### Calculated values of electron affinity, surface energy and band gap across films that contain cadmium

This table collects the calculated electron affinity, surface energy and band gap of 7 films that contain cadmium. Quantum ESPRESSO serves for all calculations, which use PBE.

```
crystal          crystal structure   film  electron affinity (eV)  surface energy (J/m²)  band gap (eV)
MgZnCdO3(11-20)               P3m1  7.9 Å                    4.24                    1.2          0.925
LiCdAs(110)           half-Heusler  8.9 Å                    3.69                    0.5          0.508
Cd5HgS6(010)                    Cm  6.3 Å                    4.29                    0.4          1.493
Zn3Cd2S5(11-20)                R3m  6.0 Å                    3.94                    0.4          2.150
Zn4CdSe5(100)                I-4m2  6.2 Å                    3.95                    0.3          1.627
CdSb4(001)                  P2_1/c  4.5 Å                    3.73                    0.3          0.505
Y4CdAs4S(11-20)                R3m  4.5 Å                    3.98                    0.2          0.893
```

In this set, the band gap does not follow the surface energy in any evident way. For the 3 entries that contain zinc, the average surface energy comes to 0.6 J/m², while the remaining entries average 0.3 J/m². Of all entries, MgZnCdO3(11-20) shows the highest surface energy, at 1.2 J/m², while Y4CdAs4S(11-20) shows the lowest surface energy, at 0.2 J/m².